The following table holds formation energy, density and mean nearest-neighbour distance of 6 crystals that contain zirconium, as computed with HSE06 in the unnamed code. The column of mean atomic mass comes from the chemical formula alone.

| crystal | formation energy (eV/atom) | mean atomic mass (u) | density (g/cm³) | mean nearest-neighbour distance (Å) |
|---|---|---|---|---|
| ZrCoO3 (R-3) | -2.6878 | 39.6 | 5.7 | 2.0389 |
| Ba2ZrSnO6 (Fm-3m) | -2.8597 | 58.1 | 6.7 | 2.2428 |
| Ba3Zr2PbO9 (P-3m1) | -2.8473 | 63.0 | 7.0 | 2.2668 |
| Zr3HfCN3 (Pm-3m) | -1.6620 | 63.3 | 8.7 | 2.2917 |
| ZrV2 (cubic Laves) | 0.1179 | 64.4 | 6.6 | 2.7247 |
| ZrTa2NbSi2 (Fmm2) | -0.7114 | 100.4 | 10.0 | 2.6326 |

Among these crystals, ZrTa2NbSi2 shows the highest density (10.0 g/cm³), while ZrCoO3 shows the lowest (5.7 g/cm³). The table shows the mean atomic mass mostly following the density: higher density, higher mean atomic mass. Not every pair follows the pattern. For Ba3Zr2PbO9 and ZrV2, the densities are 7.0 g/cm³ and 6.6 g/cm³, so Ba3Zr2PbO9 has the higher density, yet the mean atomic masses are 63.0 u and 64.4 u, and the mean atomic mass of Ba3Zr2PbO9 is the lower one. Although the atoms of ZrV2 are heavier than those of Ba3Zr2PbO9, ZrV2 has the lower density. The reason is the volume per atom: 16.1 Å³ for ZrV2 against 15.0 Å³ for Ba3Zr2PbO9. Density is the mean atomic mass divided by that volume.